## Table of density, transverse speed of sound, volume per atom and bulk modulus for crystals of space group I-4

The following values of density, transverse speed of sound, volume per atom and bulk modulus for 9 crystals of space group I-4 are calculated, not measured. The calculations used r2SCAN as implemented in GPAW.

```json
[
  {"crystal": "GaCuHg2Te4", "density (g/cm³)": 6.98, "transverse speed of sound (km/s)": 1.669, "volume per atom (Å³)": 31.1, "bulk modulus (GPa)": 46.72},
  {"crystal": "GaAgHg2Te4", "density (g/cm³)": 6.86, "transverse speed of sound (km/s)": 1.501, "volume per atom (Å³)": 33.0, "bulk modulus (GPa)": 43.11},
  {"crystal": "LiGaHg2Te4", "density (g/cm³)": 6.32, "transverse speed of sound (km/s)": 1.506, "volume per atom (Å³)": 32.5, "bulk modulus (GPa)": 34.41},
  {"crystal": "AlCdCuHgSe4", "density (g/cm³)": 5.93, "transverse speed of sound (km/s)": 1.882, "volume per atom (Å³)": 25.2, "bulk modulus (GPa)": 60.02},
  {"crystal": "AlGaAg2Te4", "density (g/cm³)": 5.59, "transverse speed of sound (km/s)": 1.797, "volume per atom (Å³)": 30.6, "bulk modulus (GPa)": 47.39},
  {"crystal": "ZnInCdCuS4", "density (g/cm³)": 4.63, "transverse speed of sound (km/s)": 2.361, "volume per atom (Å³)": 21.7, "bulk modulus (GPa)": 71.44},
  {"crystal": "NaAl2AgSe4", "density (g/cm³)": 4.07, "transverse speed of sound (km/s)": 1.814, "volume per atom (Å³)": 25.5, "bulk modulus (GPa)": 46.40},
  {"crystal": "ZnCu2SiS4", "density (g/cm³)": 4.02, "transverse speed of sound (km/s)": 3.082, "volume per atom (Å³)": 18.0, "bulk modulus (GPa)": 86.44},
  {"crystal": "NaSrLiGeS4", "density (g/cm³)": 2.96, "transverse speed of sound (km/s)": 2.536, "volume per atom (Å³)": 22.3, "bulk modulus (GPa)": 40.37}
]
```

As a rule, though not always, a larger volume per atom comes with a lower transverse speed of sound. NaSrLiGeS4 and ZnInCdCuS4 run against this trend. The volume per atom of NaSrLiGeS4 is larger (22.3 Å³ versus 21.7 Å³), while its transverse speed of sound is higher (2.536 km/s versus 2.361 km/s). Among the 3 crystals that contain sulfur, the transverse speed of sound averages 2.660 km/s. Among the remaining crystals it averages 1.695 km/s. The transverse speed of sound ranges from 1.501 km/s for GaAgHg2Te4 to 3.082 km/s for ZnCu2SiS4.